Volume per atom, formation energy and Fermi velocity: values for crystals of space group R-3m that contain cobalt

Calculations with PBEsol in the unnamed plane-wave code supplied the volume per atom, formation energy and Fermi velocity shown below for 14 crystals of space group R-3m that contain cobalt. The column of mean atomic mass is fixed by the formula of each crystal and is not a computed result.

```
crystal	mean atomic mass (u)	volume per atom (Å³)	formation energy (eV/atom)	mean Fermi velocity (×10⁵ m/s)
AlCo	42.96	11.9	-0.2429	3.45
TiCo	53.40	13.0	-0.0887	3.73
AlCoNi2	50.83	11.2	-0.1159	2.96
AlCoAg2	75.41	14.9	0.2152	3.62
CoNiO2	37.41	9.3	-0.9073	2.13
CoNiS2	45.44	14.6	-0.2701	2.18
CoRu	80.00	11.9	0.1937	4.15
CdCoO2	50.84	10.9	-0.7274	0.98
CoW	121.39	13.1	0.2831	4.28
MgCoO2	28.81	9.2	-1.6651	1.43
AlCoCu2	53.25	12.0	0.0699	3.61
CoCu3	62.39	11.1	0.0794	4.23
CoPt	127.01	13.1	-0.0154	4.08
CoPtO2	71.50	10.1	-0.9086	6.32
```

On the whole, the formation energy is higher where the volume per atom is larger. The tendency does not hold for CoNiS2 and CoCu3. With a volume per atom of 14.6 Å³, CoNiS2 exceeds CoCu3 (11.1 Å³), while its formation energy of −0.2701 eV/atom is lower than the 0.0794 eV/atom of CoCu3. In this table the largest volume per atom belongs to AlCoAg2 (14.9 Å³) and the smallest to MgCoO2 (9.2 Å³).